This table gives band gaps for 12 crystals that contain zinc. They were computed in GPAW 26.7.0 at the GLLB-SC level. Before these calculations, all structures had been relaxed with r2SCAN. Unlike the other columns, the mean atomic mass follows directly from each formula.

```
crystal          structure  band gap (eV)  mean atomic mass (u)
Zn3HgTe2Se2           Pmm2            0.8                 101.2
Mg3Zn3Cd2O8             Cm            2.2                  38.9
MgZn3Si2Ge2N8           P1            4.5                  33.4
Zn4Be2Cd3Hg3S12         Cm            1.8                  66.8
Zn2GePbP4              I-4            0.9                  66.8
Zn6TeSe3S2              P2            1.0                  68.4
Zn2PN3              Cmc2_1            4.2                  34.0
ZnCdSeS             Pmc2_1            2.0                  72.2
MgZnS2                 R3m            4.2                  38.5
ZnTe              wurtzite            2.0                  96.5
TaZn2N3             Cmc2_1            3.8                  59.0
Zn3Cd3Te4Se2            Pm            0.9                 100.1
```

The mean atomic mass and the band gap tend to move in opposite directions: a higher mean atomic mass usually goes with a smaller band gap. The tendency does not hold for ZnTe and Zn2GePbP4. Although the mean atomic mass of ZnTe, 96.5 u, is higher than that of Zn2GePbP4, 66.8 u, its band gap of 2.0 eV is larger than the 0.9 eV of Zn2GePbP4.